### Band gap and effective electron mass of crystals that contain sulfur

Below you'll find the band gap and effective electron mass of 8 crystals that contain sulfur. Everything was calculated in VASP at the PBEsol level. The structures themselves were relaxed beforehand with LDA. The mean atomic mass follows directly from the chemical formula, so no calculation was needed for it.

```
crystal      structure  band gap (eV)  mean atomic mass (u)  electron mass (mₑ)
SiGe3Se4S4          P1           1.37                  57.5               0.526
Zr2SN2        P6_3/mmc           0.53                  48.5               0.419
SrAu2S4         I4_1/a           0.82                  87.1               0.985
RbNa5S6           Amm2           0.73                  32.7               0.342
SiGeSe2S2           P1           1.37                  53.8               0.512
Zn3Cd2Se2S3        R3m           0.80                  67.5               0.121
In4SeS5             C2           0.36                  69.9               0.068
Si3GeSe4S4          P1           1.71                  50.1               0.652
```

There's a general trend here: the larger the band gap, the larger the effective electron mass, more or less. It doesn't hold for Zn3Cd2Se2S3 compared with Zr2SN2. Its band gap is larger (0.80 eV against 0.53 eV), yet its effective electron mass, at 0.121 mₑ, is smaller than that of Zr2SN2, at 0.419 mₑ. The largest band gap in the table belongs to Si3GeSe4S4, at 1.71 eV, and the smallest to In4SeS5, at 0.36 eV. One thing to remember about PBEsol: its band gaps are usually on the small side compared with measurements.